**Calculated surface energy, mean nearest-neighbour distance and band gap across films that contain oxygen**

The table below lists the surface energy, mean nearest-neighbour distance and band gap of 7 films that contain oxygen, all calculated with r2SCAN in the unnamed plane-wave code.

| crystal | crystal structure | film | surface energy (J/m²) | mean nearest-neighbour distance (Å) | band gap (eV) |
|---|---|---|---|---|---|
| MgSiO3(110) | Cmcm | 7.7 Å | 1.8 | 1.760 | 3.5 |
| AlWO4(110) | C2/m | 14.5 Å | 1.6 | 1.870 | 1.1 |
| NbWO4(100) | Cmmm | 3.5 Å | 1.5 | 1.942 | 0.0 |
| SiO2(100) | rutile | 8.4 Å | 1.3 | 1.727 | 5.6 |
| HfGeO4(001) | I4_1/a | 10.6 Å | 1.2 | 1.827 | 4.5 |
| AgIO4(001) | I4_1/a | 8.8 Å | 0.3 | 1.901 | 0.8 |
| CO2(100) | P4_12_12 | 6.0 Å | -0.6 | 1.288 | 5.5 |

In most cases, the crystals with a larger band gap show a smaller mean nearest-neighbour distance. Exceptions exist. For SiO2(100), the band gap is 5.6 eV and the mean nearest-neighbour distance 1.727 Å, for CO2(100) they are 5.5 eV and 1.288 Å, so the band gap of SiO2(100) is larger while its mean nearest-neighbour distance is larger. The largest band gap in the table belongs to SiO2(100) (5.6 eV). The smallest band gap belongs to NbWO4(100) (0.0 eV).